**Computed elastic constant C11, lattice parameter a and bulk modulus for crystals of space group P6_3/mmc that contain carbon**

The table below lists the elastic constant C11, lattice parameter a and bulk modulus of 7 crystals of space group P6_3/mmc that contain carbon, as calculated with PBEsol in GPAW 26.7.0.

```
crystal    C11 (GPa)   a (Å)  bulk modulus (GPa)
ScAl3C3       379.22  3.3460               174.7
TiNb2AlC2     370.09  3.0782               202.8
Ti3GaC2       381.78  3.0590               175.2
Ti3SiC2       386.85  3.0453               198.3
AlW3C2        395.73  3.0332               254.2
TiAlMo2C2     409.17  2.9737               233.6
C            1218.17  2.5063               451.6
```

Crystals with a higher bulk modulus tended to have a smaller lattice parameter a. One exception was TiNb2AlC2, whose bulk modulus of 202.8 GPa was higher than the 175.2 GPa of Ti3GaC2, while its lattice parameter a, 3.0782 Å, was larger than that of Ti3GaC2, 3.0590 Å. For the 4 crystals in the table that contain titanium, the bulk modulus averaged 202.5 GPa. The remaining crystals averaged 293.5 GPa. Of the crystals in the table, C had the highest bulk modulus, at 451.6 GPa, and ScAl3C3 the lowest, at 174.7 GPa.